The minimum direct gaps below were calculated for 11 crystals that contain oxygen with SCAN, using VASP 6.6.1. Relaxation of the structures was done earlier with HSE06, not with the method used here. Mean atomic mass is fixed by the formula and is not a result of the calculations.

| crystal | structure | minimum direct gap (eV) | mean atomic mass (u) |
|---|---|---|---|
| La2MgSiO6 | R-3 | 4.780 | 43 |
| YVO4 | I4_1/amd | 3.349 | 34 |
| GaCuO2 | R-3m | 2.177 | 41 |
| Zr2TiGeO8 | Cmm2 | 2.673 | 36 |
| Ba2ScTaO6 | Fm-3m | 3.616 | 60 |
| Na2InH4BrO4 | P4/nmm | 3.869 | 26 |
| MgSc2O4 | R3m | 3.795 | 25 |
| Na2InH4IO4 | P4/nmm | 3.627 | 30 |
| Lu2ScAlO6 | C2/m | 4.416 | 52 |
| BaTiAl2O6 | R32 | 2.071 | 34 |
| NbAlO4 | P2_12_12 | 3.118 | 31 |

There is no clear link between minimum direct gap and mean atomic mass here. Of the crystals, 3 contain scandium. Their mean minimum direct gap is 3.942 eV, against 3.208 eV for the others. The minimum direct gap ranges from 2.071 eV for BaTiAl2O6 to 4.780 eV for La2MgSiO6.